Mean nearest-neighbour distance and surface energy computed for a set of films that contain selenium

We report the mean nearest-neighbour distance and surface energy of 8 films that contain selenium. All values were computed with MACE-MPA-0 in MACE.

| crystal | crystal structure | film | mean nearest-neighbour distance (Å) | surface energy (J/m²) |
|---|---|---|---|---|
| ZnIn2Se4(101) | I-42m | 5.2 Å | 2.562 | 0.326 |
| Cd2HgSeS2(11-20) | P3m1 | 8.5 Å | 2.557 | 0.221 |
| NaLuSeS(100) | I4_1md | 11.2 Å | 2.706 | 0.352 |
| Cd5SeS4(100) | Imm2 | 8.3 Å | 2.534 | 0.296 |
| NaLaSeO(11-20) | R3m | 12.0 Å | 2.475 | 0.464 |
| GaSe(10-10) | NiAs type | 6.5 Å | 2.698 | 0.223 |
| CoPtSeO(11-20) | R3m | 9.4 Å | 2.104 | 0.156 |
| HgCdSe2(11-20) | P3m1 | 4.4 Å | 2.621 | 0.135 |

The table gives no clear link between the mean nearest-neighbour distance and the surface energy. Among these crystals, the mean nearest-neighbour distance is largest for NaLuSeS(100) (2.706 Å). It is smallest for CoPtSeO(11-20) (2.104 Å).